**Crystals of space group Cmmm: mean nearest-neighbour distance and effective electron mass**

The table lists 10 crystals of space group Cmmm with their mean nearest-neighbour distance and effective electron mass. All values were calculated with LDA in CP2K 2026.2. Bear in mind that some of these crystals exist only on paper. Calculations of this kind cannot show which ones can be made.

```
crystal      mean nearest-neighbour distance (Å)  electron mass (mₑ)
Si3SnO8                                     1.79                0.38
ZrSi3O8                                     1.80                0.88
VGaO4                                       1.86                0.72
BiSbO4                                      2.06                0.37
Zr2TiPb3O9                                  2.09                0.37
AlIn3N4                                     2.18                0.29
RbKAl2Cl8                                   2.48                0.45
RbKAl2Br8                                   2.67                0.31
Rb2Sn2BrCl5                                 2.86                0.10
Cs2Pb2IBr5                                  3.08                0.18
```

On the whole, a crystal with a larger effective electron mass has a smaller mean nearest-neighbour distance. This is a tendency, not a law. Compare RbKAl2Cl8 and BiSbO4. RbKAl2Cl8 has the larger effective electron mass, 0.45 mₑ against 0.37 mₑ. But its mean nearest-neighbour distance, 2.48 Å, is larger than the 2.06 Å of BiSbO4. Cs2Pb2IBr5 has the largest mean nearest-neighbour distance in the table, at 3.08 Å. Si3SnO8 has the smallest mean nearest-neighbour distance, at 1.79 Å.